### Crystals that contain titanium compared by formation energy, maximum atomic spin moment and density of states near the Fermi level

GPAW 26.7.0 calculations with PBEsol give the formation energy, maximum atomic spin moment and density of states near the Fermi level of the 6 crystals that contain titanium listed here.

| crystal | structure | formation energy (eV/atom) | max. spin moment of an atom (μB) | DOS within 0.2 eV of the Fermi level (states/eV per atom) |
|---|---|---|---|---|
| TiMnGa2 | Pmmm | -0.2685 | 2.4 | 0.715 |
| Ti2Se2O | P-6m2 | -1.6744 | 0.4 | 0.981 |
| CsTiICl2 | P4/mmm | -1.4746 | 1.4 | 0.751 |
| ZrTiSe4 | P4/mmm | -0.8843 | 0.4 | 0.743 |
| TiCo3Cu4 | P3m1 | 0.1089 | 1.6 | 0.695 |
| Ti3Co3SiGe2 | P-62m | -0.7436 | 0.1 | 0.829 |

A higher density of states near the Fermi level tends to go with a lower formation energy. Ti3Co3SiGe2 and CsTiICl2 run against this trend. The density of states near the Fermi level of Ti3Co3SiGe2 is higher (0.829 states/eV per atom against 0.751 states/eV per atom), but its formation energy is higher (-0.7436 eV/atom against -1.4746 eV/atom). The formation energy ranges from -1.6744 eV/atom for Ti2Se2O to 0.1089 eV/atom for TiCo3Cu4.